# Calculated electron affinity, band gap and ionisation energy of films that contain gallium

This entry collects electron affinity, band gap and ionisation energy for 8 films that contain gallium. The values come from HSE06@PBE calculations carried out in GPAW. Before these calculations, the structures had been relaxed using LDA.

```
crystal           crystal structure                     film  electron affinity (eV)  band gap (eV)  ionisation energy (eV)
Al2Ga3P5(010)                    Cm                    5.7 Å                    4.86          1.124                    5.98
Ga3As2N(10-10)                    –   10 Å, N at the surface                    4.49          0.606                    5.10
Al2GaInO6(10-10)              P-3m1                    5.4 Å                    4.04          3.443                    7.49
AlGa4As5(010)                    Cm                    8.0 Å                    3.78          1.656                    5.43
AlGa2In2As5(010)                 Cm                    8.2 Å                    3.71          1.673                    5.39
GaBP2(11-20)                    R3m                    5.2 Å                    3.64          0.921                    4.56
GaAs(10-10)                       –  10 Å, As at the surface                    3.55          1.692                    5.24
Al2Ga3N5(110)                     –   8 Å, Al at the surface                    3.28          2.935                    6.22
```

Al2GaInO6(10-10) has the highest ionisation energy in the table, at 7.49 eV, while GaBP2(11-20) has the lowest, at 4.56 eV. There is a broad tendency for the band gap and the ionisation energy to rise together, with some exceptions. GaAs(10-10) does not follow this pattern: its band gap is larger than that of Al2Ga3P5(010) (1.692 eV against 1.124 eV), yet its ionisation energy is lower (5.24 eV against 5.98 eV). Splitting the table, the 5 crystals that contain aluminium give a mean ionisation energy of 6.10 eV, while the others give 4.97 eV.